Here we report the transverse speed of sound and lattice parameter a for 9 crystals of space group P1 that contain antimony, all calculated with PET-OMAD-S using UPET.

| crystal | transverse speed of sound (km/s) | a (Å) |
|---|---|---|
| AlGa2In3Sb6 | 2.0 | 7.7150 |
| Al3Ga2InSb6 | 2.2 | 7.5671 |
| Zn2SnPbSb2As2 | 1.8 | 7.4952 |
| Ga4In2Sb3AsP2 | 2.3 | 7.2490 |
| Ga7Sb3As3P | 2.5 | 7.1141 |
| Ga4In2SbAs3P2 | 2.5 | 7.0845 |
| Ga7Sb3As2P2 | 2.6 | 7.0672 |
| AlGa10SbP12 | 2.6 | 6.7268 |
| TaNbSb2 | 2.5 | 6.6283 |

In most cases, a crystal whose lattice parameter a is larger has a lower transverse speed of sound. Ga7Sb3As2P2 and TaNbSb2 run against this tendency: Ga7Sb3As2P2 has the larger lattice parameter a (7.0672 Å against 6.6283 Å), yet its transverse speed of sound is higher (2.6 km/s against 2.5 km/s). The 4 crystals that contain indium have a mean lattice parameter a of 7.4039 Å. The others average 7.0063 Å.